Below are the density, density of states near the Fermi level and formation energy for 14 crystals that contain carbon, calculated with LDA as implemented in VASP.

| crystal | structure | density (g/cm³) | DOS within 0.2 eV of the Fermi level (states/eV per atom) | formation energy (eV/atom) |
|---|---|---|---|---|
| SnGeSiC | P3m1 | 5.53 | 0.21 | 0.4425 |
| Ge3C | R3m | 5.73 | 0.16 | 0.5663 |
| ZrC | rock salt | 6.83 | 0.15 | −0.9328 |
| TaNb3C2N2 | Cm | 8.58 | 0.43 | −0.9106 |
| V4WCN4 | P3m1 | 8.68 | 0.30 | −1.1750 |
| MoC | rock salt | 8.92 | 0.62 | 0.0798 |
| HfTiC2 | R-3m | 9.56 | 0.15 | −0.9391 |
| TiTa2CN2 | Amm2 | 11.20 | 0.49 | −1.1518 |
| Hf3TiC4 | R-3m | 11.45 | 0.15 | −0.9794 |
| Ta4AlGeC2 | P-6m2 | 12.70 | 0.35 | −0.5548 |
| NbW2CN2 | P-6m2 | 13.59 | 0.29 | −0.8550 |
| Hf2CN | R-3m | 13.73 | 0.22 | −1.6793 |
| TaNbW2CN3 | P4mm | 14.11 | 0.36 | −0.7300 |
| Ta4WCN4 | P3m1 | 15.44 | 0.21 | −1.1527 |

There is no obvious connection between the density of states near the Fermi level and the density across these crystals. Taking only the 3 crystals that contain hafnium, the average density of states near the Fermi level is 0.17 states/eV per atom, compared with 0.32 states/eV per atom for those that do not. Whether all of these crystals can actually be made is not something these calculations can answer, and some have so far existed only on paper.